All entries in the table come from PBEsol calculations in ABINIT and give the electron affinity and ionisation energy of 11 films with (0001) faces.

```
crystal        crystal structure                    film  electron affinity (eV)  ionisation energy (eV)
C(0001)                 P6_3/mmc        14.6 Å, H-capped                   0.768                    3.12
ScAl3O6(0001)                  –  9 Å, Sc at the surface                   1.025                    2.98
Al2O3(0001)                 R-3c                  10.8 Å                   1.756                    6.61
Al3GaO6(0001)                  –  9 Å, Ga at the surface                   2.465                    6.39
Al3InO6(0001)                  –  9 Å, In at the surface                   2.501                    4.57
Lu2O3(0001)                P-3m1                   5.6 Å                   2.996                    6.37
Ga2O3(0001)                 R-3c                   4.5 Å                   3.825                    6.21
Si3N4(0001)               P6_3/m                   5.8 Å                   3.911                    6.23
Si2SeO3(0001)                  –  7 Å, Se at the surface                   4.139                    6.46
Si2SO3(0001)                   –   7 Å, S at the surface                   4.292                    7.14
SiO2(0001)                P3_221                   5.4 Å                   4.765                    8.27
```

The electron affinity is largest for SiO2(0001), at 4.765 eV, and smallest for C(0001), at 0.768 eV. In most cases, the larger the electron affinity, the higher the ionisation energy. Exceptions exist. One is Ga2O3(0001), whose electron affinity of 3.825 eV is larger than the 1.756 eV of Al2O3(0001), while its ionisation energy of 6.21 eV is lower than the 6.61 eV of Al2O3(0001). Si3N4(0001) and Al3GaO6(0001) likewise deviate from the trend. With 3.911 eV, the electron affinity of Si3N4(0001) is larger than the 2.465 eV of Al3GaO6(0001), but the ionisation energy of Si3N4(0001) is lower: 6.23 eV against 6.39 eV. For the 4 crystals that contain silicon, the mean electron affinity comes to 4.277 eV. The other crystals average 2.191 eV.